Elastic constant C12 and shear modulus across crystals of two elements

For 13 crystals of two elements we calculated the elastic constant C12 and shear modulus with PBE in VASP 6.6.1, and the table collects those values.

| crystal | structure | C12 (GPa) | shear modulus (GPa) |
|---|---|---|---|
| TaIr3 | Cu3Au type | 224 | 208 |
| NbRe2 | I4/mmm | 221 | 130 |
| In2O3 | P-3m1 | 147 | 23 |
| NiO | R-3m | 141 | 76 |
| NiAg3 | Cu3Au type | 98 | 30 |
| HfS | WC type | 96 | 95 |
| Si9C | I-4 | 54 | 73 |
| IrSb3 | Im-3 | 50 | 60 |
| Si3Sn | R3m | 38 | 46 |
| InBi | wurtzite | 24 | 14 |
| AlH3 | Fd-3m | 16 | 32 |
| InI | CsCl type | 11 | 6 |
| CoCl2 | I-42d | 1 | 5 |

Among these crystals, TaIr3 has the highest shear modulus, 208 GPa, while CoCl2 has the lowest, 5 GPa. A crystal with a higher shear modulus here usually also has a higher elastic constant C12, though it isn't a strict rule.

Not every crystal fits, though. Si9C has a shear modulus of 73 GPa against 23 GPa for In2O3, but its elastic constant C12, at 54 GPa, is lower than the 147 GPa of In2O3. Averaged over the 3 crystals that contain indium, the shear modulus is 14 GPa, while the others come to 76 GPa.